This table gives elastic constant C44, lattice parameter a and shear modulus for 9 crystals of space group P4mm that contain ruthenium. The values are not measured. They were calculated with MACE-MPA-0, using MACE.

| crystal | C44 (GPa) | a (Å) | shear modulus (GPa) |
|---|---|---|---|
| ZrTaNbRu3 | 36.8 | 3.134 | 48.34 |
| HfTaNbRu3 | 34.2 | 3.124 | 44.09 |
| TiTaNbRu3 | 42.1 | 3.050 | 64.14 |
| Al3NiPtRu | 95.3 | 3.023 | 76.40 |
| Al2NiCuRu2 | 112.2 | 2.992 | 89.14 |
| NiRuSiGe | 23.4 | 2.960 | 38.40 |
| Al2CoRu | 120.2 | 2.954 | 115.31 |
| AlCoCuRu | 124.5 | 2.933 | 75.55 |
| NiPtRu2 | 148.4 | 2.710 | 126.46 |

The table shows a tendency for the shear modulus to increase with the elastic constant C44. Some crystals do not fit this tendency. Compare AlCoCuRu and Al2NiCuRu2. AlCoCuRu has the higher elastic constant C44, 124.5 GPa against 112.2 GPa. Its shear modulus, however, is lower: 75.55 GPa against 89.14 GPa. The series TiTaNbRu3 64.14 GPa, ZrTaNbRu3 48.34 GPa, HfTaNbRu3 44.09 GPa differs in one element only, which moves down a group of the periodic table. Along the series the shear modulus decreases at every step.